The table lists the band gap, electron affinity, mean nearest-neighbour distance and surface energy of 8 films with (11-20) faces that contain fluorine, all calculated with r2SCAN in VASP 6.6.1.

| crystal | crystal structure | film | band gap (eV) | electron affinity (eV) | mean nearest-neighbour distance (Å) | surface energy (J/m²) |
|---|---|---|---|---|---|---|
| KAsF6(11-20) | R-3 | 11.1 Å | 6.34 | 3.7 | 1.876 | 0.1 |
| RbAsF6(11-20) | R-3 | 7.6 Å | 6.62 | 3.4 | 1.890 | 0.1 |
| CsAsF6(11-20) | R-3 | 7.4 Å | 6.70 | 3.1 | 1.913 | 0.1 |
| CsSbF6(11-20) | R-3 | 11.3 Å | 6.22 | 3.8 | 2.045 | 0.1 |
| LuF3(11-20) | P-3m1 | 7.7 Å | 6.90 | 1.6 | 2.144 | 0.6 |
| NaBiF4(11-20) | R-3m | 4.0 Å | 5.00 | 2.0 | 2.197 | 0.3 |
| PbClF(11-20) | P6_3/mmc | 4.3 Å | 4.52 | 2.7 | 2.448 | 0.3 |
| LaSeF(11-20) | P6_3/mmc | 4.2 Å | 2.33 | 3.9 | 2.542 | 0.6 |

The mean nearest-neighbour distance and the band gap tend to move in opposite directions: a larger mean nearest-neighbour distance usually comes with a smaller band gap. Compare LuF3(11-20) with KAsF6(11-20): a larger mean nearest-neighbour distance for LuF3(11-20) (2.144 Å against 1.876 Å) comes with a larger band gap (6.90 eV against 6.34 eV). The 3 crystals that contain arsenic have a mean band gap of 6.55 eV, the others one of 4.99 eV.